In this section we look at 14 crystals that contain carbon, whose bulk modulus, elastic constant C11 and density were calculated with r2SCAN in VASP and are given in the table below.

| crystal | bulk modulus (GPa) | C11 (GPa) | density (g/cm³) |
|---|---|---|---|
| Hf4CN3 (Pm-3m) | 283 | 597.3 | 13.62 |
| NbWC2 (P4/mmm) | 351 | 585.7 | 11.48 |
| ZrTaCN (P4/mmm) | 296 | 558.1 | 10.59 |
| TiC (rock salt) | 264 | 536.1 | 4.89 |
| Zr3TaC4 (Pm-3m) | 257 | 526.2 | 8.34 |
| Zr3VC4 (Pm-3m) | 238 | 484.8 | 6.37 |
| ZrTiC2 (P4/mmm) | 238 | 468.3 | 5.77 |
| SiC (rock salt) | 263 | 433.8 | 4.07 |
| SiCO4 (F-43m) | 192 | 253.5 | 2.18 |
| Si3C (P-4m2) | 133 | 231.7 | 2.72 |
| Ge3C (P-4m2) | 105 | 200.3 | 5.63 |
| Ge7C (P-43m) | 85 | 144.9 | 5.44 |
| Ca3MgC4N8 (R-3m) | 81 | 115.3 | 2.34 |
| K2PtC2 (P-3m1) | 43 | 42.4 | 4.16 |

On the whole, crystals with a higher bulk modulus also tend to have a higher elastic constant C11, although the trend is not without exceptions. Looking closely, SiC and Zr3VC4 do not fit the pattern. The bulk modulus is 263 GPa for SiC and 238 GPa for Zr3VC4, while the elastic constant C11 is 433.8 GPa for SiC and 484.8 GPa for Zr3VC4, so the elastic constant C11 of SiC is lower.